### The volume per atom and band gap of crystals that contain barium

Calculated volume per atom and band gap are given for 11 crystals that contain barium. The calculations were done with LDA in the unnamed plane-wave code.

| crystal | volume per atom (Å³) | band gap (eV) |
|---|---|---|
| BaSeO (I4mm) | 24.3 | 0.9 |
| BaSr (Cmmm) | 50.7 | 0.0 |
| BaRu2As2 (I4/mmm) | 20.2 | 0.0 |
| BaMgAsF (P4/nmm) | 21.7 | 1.5 |
| BaTiO3 (R3m) | 12.3 | 2.1 |
| BaH2 (P6_3/mmc) | 15.5 | 1.7 |
| BaRe2 (P6/mmm) | 26.1 | 0.0 |
| BaMgSbF (P4/nmm) | 24.2 | 1.1 |
| BaTe (CsCl type) | 34.9 | 0.5 |
| BaTe (rock salt) | 40.5 | 1.4 |
| BaF2 (fluorite) | 18.4 | 6.8 |

The volume per atom and the band gap tend to move in opposite directions. A larger volume per atom is mostly found with a smaller band gap. BaTe (rock salt) is an exception. Its volume per atom is larger than that of BaRu2As2 (40.5 Å³ against 20.2 Å³). Yet its band gap, 1.4 eV, is larger than that of BaRu2As2, 0.0 eV. At the top of the range in volume per atom stands BaSr, with 50.7 Å³. At the bottom stands BaTiO3, with 12.3 Å³.

Measured band gaps are usually larger than those calculated with LDA.